The following table gives the Fermi velocity and mean nearest-neighbour distance of 10 crystals of two elements. The values are results of AM05 calculations carried out in VASP 6.6.1. Only the mean atomic mass is not a computed value. It is given by the formula of each crystal.

```
crystal            mean Fermi velocity (×10⁵ m/s)  mean atomic mass (u)  mean nearest-neighbour distance (Å)
MnPd (P4/mmm)                                 5.5                    81                               2.6658
LaS (rock salt)                               7.3                    85                               2.9038
AuPt3 (I4/mmm)                                3.2                   196                               2.7869
NbN (zinc blende)                             3.7                    53                               2.0548
NiRu (P4/mmm)                                 3.7                    80                               2.5506
MoN (NiAs type)                               7.1                    55                               2.1551
CuAg (Pmmn)                                   9.8                    86                               2.6418
CsO2 (I4/mmm)                                 0.9                    55                               1.8756
Zr2Ag (I4/mmm)                                4.2                    97                               2.9878
MoC (zinc blende)                             3.9                    54                               2.0072
```

The largest mean nearest-neighbour distance belongs to Zr2Ag (2.9878 Å) and the smallest to CsO2 (1.8756 Å). On the whole, the mean atomic mass is higher where the mean nearest-neighbour distance is larger. NbN and CsO2 do not fit the pattern. With 2.0548 Å, NbN has a larger mean nearest-neighbour distance than CsO2 with 1.8756 Å, yet the mean atomic mass of NbN (53 u) is lower than that of CsO2 (55 u).